We calculated the minimum direct gap, density and formation energy for 10 crystals of space group Pm using PBEsol in VASP, and the results are gathered in the table. The mean atomic mass in the table is taken from the formula, not from the calculations.

| crystal | minimum direct gap (eV) | density (g/cm³) | formation energy (eV/atom) | mean atomic mass (u) |
|---|---|---|---|---|
| Sc2ZnSnN4 | 0.9 | 5.0 | -0.89 | 41 |
| RbAuH2S2 | 1.1 | 4.6 | -0.36 | 58 |
| Na2TeH2O | 1.5 | 3.0 | -0.85 | 32 |
| AlGa5N6 | 2.0 | 5.7 | -0.77 | 38 |
| K2Y2S3O | 2.2 | 3.3 | -2.11 | 46 |
| Na2H2SO | 3.1 | 1.9 | -1.00 | 16 |
| K2H2SO | 3.1 | 1.9 | -1.06 | 21 |
| Li2H2SO | 3.4 | 1.7 | -1.11 | 11 |
| Al2GaBN4 | 3.7 | 4.2 | -1.05 | 24 |
| Li4Mg2SiGeO8 | 4.3 | 3.0 | -2.47 | 19 |

Of all entries, Li4Mg2SiGeO8 has the largest minimum direct gap (4.3 eV) and Sc2ZnSnN4 has the smallest minimum direct gap (0.9 eV). The mean atomic mass mostly runs against the minimum direct gap. Crystals whose minimum direct gap is larger generally show a lower mean atomic mass. The trend does not hold for Al2GaBN4 compared with Na2H2SO. Although Al2GaBN4 has the larger minimum direct gap, 3.7 eV against 3.1 eV, its mean atomic mass of 24 u is higher than the 16 u of Na2H2SO. The same kind of exception appears for K2Y2S3O and Na2TeH2O. The minimum direct gap of K2Y2S3O is larger (2.2 eV against 1.5 eV for Na2TeH2O), and still its mean atomic mass is higher, with 46 u compared with 32 u. For the 6 entries that contain oxygen, the minimum direct gap averages 2.9 eV. For all other entries the average is 1.9 eV.